**Calculated band gap and volume per atom of crystals that contain sodium**

With PBE in Quantum ESPRESSO, the band gap and volume per atom were calculated for 7 crystals that contain sodium. The table collects the results. Mean atomic masses are derived from the formulas and do not come from the calculations.

```
crystal       structure  band gap (eV)  volume per atom (Å³)  mean atomic mass (u)
Na4MgZnSi2O8         P1            3.5                  13.1                    23
Na4SiO4             P-1            3.2                  13.3                    20
NaS2N              Imm2            0.5                  25.3                    25
NaLaTi2S6          Amm2            0.2                  22.0                    45
NaTi2O4          spinel            0.0                  11.8                    26
KNaPb7             P3m1            0.0                  35.9                   168
NaYBi            I4/mmm            0.0                  29.5                   107
```

The 3 crystals that contain oxygen have a mean band gap of 2.2 eV. For the others, the mean is 0.2 eV. Across the table, a smaller band gap is mostly found in crystals whose mean atomic mass is higher. For Na4MgZnSi2O8 and Na4SiO4 the tendency is reversed: mean atomic mass 23 u against 20 u, band gap 3.5 eV against 3.2 eV, so Na4MgZnSi2O8 has the higher mean atomic mass but the larger band gap. Compared with measurements, band gaps from PBE are usually too small. Compared with measurements, PBE usually overestimates volumes slightly. The densities are therefore slightly too low.